### Calculated density and volume per atom for crystals that contain bismuth

The following table gives calculated density and volume per atom for 12 crystals that contain bismuth. The calculations used PBE and were carried out with VASP 6.6.1. Mean atomic masses are derived from the formulas and do not depend on the calculations.

| crystal | structure | mean atomic mass (u) | density (g/cm³) | volume per atom (Å³) |
|---|---|---|---|---|
| Bi2H3 | P-3m1 | 84.20 | 9.2 | 15.28 |
| BaBi2O3 | P6/mmm | 100.55 | 8.6 | 19.51 |
| Bi2S3 | P-6m2 | 102.83 | 6.2 | 27.33 |
| BeBi | CsCl type | 109.00 | 8.7 | 20.82 |
| GaBiSe2 | P4/mmm | 109.16 | 7.0 | 25.84 |
| NdBi2S3 | P-6m2 | 109.73 | 7.1 | 25.69 |
| Sr4Bi | Pm-3m | 111.89 | 3.2 | 57.72 |
| BiP | P3m1 | 119.98 | 7.8 | 25.63 |
| PrBiC | P4/mmm | 120.63 | 7.0 | 28.42 |
| SiBi2Te5 | R-3m | 135.51 | 7.4 | 30.49 |
| BiTe | I4/mmm | 168.29 | 8.1 | 34.42 |
| BiTe | wurtzite | 168.29 | 5.6 | 50.24 |

Crystals with a higher mean atomic mass tend to have a larger volume per atom as well, although the relation is not strict. The tendency does not hold for BiP and Bi2S3. Although the mean atomic mass of BiP is higher (119.98 u compared with 102.83 u), its volume per atom, 25.63 Å³, is smaller than that of Bi2S3, 27.33 Å³.

SiBi2Te5 and Sr4Bi also do not follow the tendency. The mean atomic mass of SiBi2Te5 is 135.51 u and that of Sr4Bi is 111.89 u, so SiBi2Te5 has the higher mean atomic mass. Its volume per atom, however, is 30.49 Å³, which is smaller than the 57.72 Å³ of Sr4Bi. Of the crystals listed, Sr4Bi has the largest volume per atom (57.72 Å³) and Bi2H3 the smallest (15.28 Å³).